### Computed volume per atom, c-axis product of resistivity and mean free path and density of states near the Fermi level of selected crystals of space group P4/mmm

The calculations used PBEsol as implemented in GPAW. They were carried out for 14 crystals of space group P4/mmm. The table gives the resulting volume per atom, c-axis product of resistivity and mean free path and density of states near the Fermi level.

| crystal | volume per atom (Å³) | c-axis product of resistivity and mean free path (×10⁻¹⁶ Ω m²) | DOS within 0.2 eV of the Fermi level (states/eV per atom) |
|---|---|---|---|
| CoNiSi2 | 10.73 | 10.4 | 0.53 |
| CoNiGe2 | 12.25 | 7.3 | 0.70 |
| NbAlCo2 | 12.49 | 8.2 | 0.73 |
| MnAl | 12.83 | 7.3 | 0.54 |
| NiRuGe2 | 13.02 | 13.8 | 0.50 |
| Cu2PtW | 13.62 | 13.7 | 1.20 |
| IrRu | 13.66 | 4.1 | 0.89 |
| V3W | 13.70 | 4.2 | 1.40 |
| Pt3Rh | 14.70 | 4.2 | 1.92 |
| Pt3Ir | 14.80 | 5.4 | 1.63 |
| CoNiSn2 | 15.15 | 13.3 | 0.68 |
| TiAl2W | 15.42 | 9.8 | 0.67 |
| NbIr | 15.51 | 6.0 | 0.81 |
| TaAu | 17.10 | 15.2 | 0.68 |

Where the density of states near the Fermi level is higher, the c-axis product of resistivity and mean free path is mostly smaller. Compare Cu2PtW with MnAl. Cu2PtW has the higher density of states near the Fermi level of the two, 1.20 states/eV per atom against 0.54 states/eV per atom. Its c-axis product of resistivity and mean free path is still larger, 13.7 ×10⁻¹⁶ Ω m² against 7.3 ×10⁻¹⁶ Ω m². This pair is an exception. The mean c-axis product of resistivity and mean free path is 5.2 ×10⁻¹⁶ Ω m² for the 3 crystals that contain iridium. For the rest it is 9.8 ×10⁻¹⁶ Ω m².